Table of band gap and mean nearest-neighbour distance for crystals of space group R-3

We calculated the band gap and mean nearest-neighbour distance of 9 crystals of space group R-3 with PBEsol in the unnamed plane-wave code. The results are collected in the table.

| crystal | band gap (eV) | mean nearest-neighbour distance (Å) |
|---|---|---|
| Ba3Au2 | 0.0 | 3.31 |
| Y3Au4 | 0.0 | 2.87 |
| Cr2Te3 | 0.0 | 2.68 |
| La2HfPbO6 | 2.4 | 2.18 |
| Lu6AlGaO12 | 3.9 | 2.03 |
| TiAlBi2O6 | 0.0 | 2.03 |
| AlBiO3 | 3.0 | 1.94 |
| Lu2CdSiO6 | 3.1 | 1.92 |
| C | 3.3 | 1.49 |

Among these crystals, the mean nearest-neighbour distance is largest for Ba3Au2, at 3.31 Å, and smallest for C, at 1.49 Å. The mean nearest-neighbour distance and the band gap tend to run in opposite directions: a larger mean nearest-neighbour distance usually comes with a smaller band gap. Lu6AlGaO12 and Lu2CdSiO6 run against this tendency. The mean nearest-neighbour distance is 2.03 Å for Lu6AlGaO12 and 1.92 Å for Lu2CdSiO6, but the band gap of Lu6AlGaO12, 3.9 eV, is larger than that of Lu2CdSiO6, 3.1 eV.